Crystals of space group Amm2: density and bulk modulus

These 17 crystals of space group Amm2 are listed with their density and bulk modulus, which we calculated with MACE-MPA-0 in MACE 0.3.16.

\begin{tabular}{lrr}
\hline
crystal & density (g/cm³) & bulk modulus (GPa) \\
\hline
Ba2SiGe & 4.782 & 29.62 \\
Ca8Bi3PO2 & 4.565 & 44.58 \\
Ga3InSb3As & 5.279 & 46.42 \\
Al2In6SbAs7 & 5.017 & 54.09 \\
Si3Ge3SnC & 4.467 & 67.75 \\
Cd2Ag2AsPO8 & 5.852 & 88.79 \\
MgMn5Ir2 & 10.511 & 90.34 \\
ScNbGa2Sb2 & 7.199 & 91.43 \\
Eu2Rh4Si3As & 8.163 & 92.81 \\
Ti3Cd2Ni3Si & 7.083 & 118.22 \\
Hf3Ti3Al2Ni & 8.175 & 123.67 \\
NiPtGe & 12.805 & 167.56 \\
Ni2Pt4Si3 & 12.988 & 172.53 \\
FeWSi2 & 9.444 & 175.81 \\
Fe3Co2Ni7 & 8.607 & 198.96 \\
NbWSi3Ge & 8.388 & 217.50 \\
Ta5Nb3N8 & 12.428 & 349.76 \\
\hline
\end{tabular}

The bulk modulus spans from Ba2SiGe, at 29.62 GPa, to Ta5Nb3N8, at 349.76 GPa. Crystals with a higher bulk modulus tend to have a higher density as well, though not in every case. Hf3Ti3Al2Ni breaks this: its bulk modulus is higher than that of MgMn5Ir2, 123.67 GPa against 90.34 GPa, yet its density is lower, 8.175 g/cm³ against 10.511 g/cm³. Averaged over the 3 crystals that contain niobium, the bulk modulus is 219.56 GPa, against 105.08 GPa for the rest. With bulk modulus values of 172.53 GPa and 175.81 GPa, Ni2Pt4Si3 and FeWSi2 are close. Their densities, 12.988 g/cm³ and 9.444 g/cm³, are far apart.